We calculated the net spin moments per atom of 10 crystals that contain cobalt with r2SCAN, running the calculations in the unnamed code. The table gathers the results. The structures used here were relaxed beforehand with LDA, another method. Unlike the other values, the mean atomic mass is simply worked out from the formula of each crystal.

```
crystal,structure,net moment per atom (μB),mean atomic mass (u)
Fe2Co3Ni3,P-4m2,1.58,58.1
Fe3CoPt8,P2/m,1.28,148.9
Co5NiPd2,P3m1,1.28,70.8
Co4Ni3Cu,Pmmm,1.19,59.4
CoNi2O3,Immm,1.09,37.4
SrCoO2,P3_121,0.75,44.6
BaCoO2,P3_121,0.75,57.1
Ba2SrCo3O6,C2,0.75,52.9
Be5CoO6,Cm,0.25,16.7
CoO,R-3m,0.00,37.5
```

In this table, net spin moment per atom and mean atomic mass tend to move in the same direction, with a larger net spin moment per atom in most cases pairing with a higher mean atomic mass. The trend breaks for CoNi2O3 and SrCoO2: CoNi2O3 has a larger net spin moment per atom (1.09 μB, against 0.75 μB for SrCoO2), but the mean atomic mass of CoNi2O3 is lower, at 37.4 u against 44.6 u. Group the crystals by whether they contain oxygen. The 6 that do have a mean net spin moment per atom of 0.60 μB, the others one of 1.33 μB.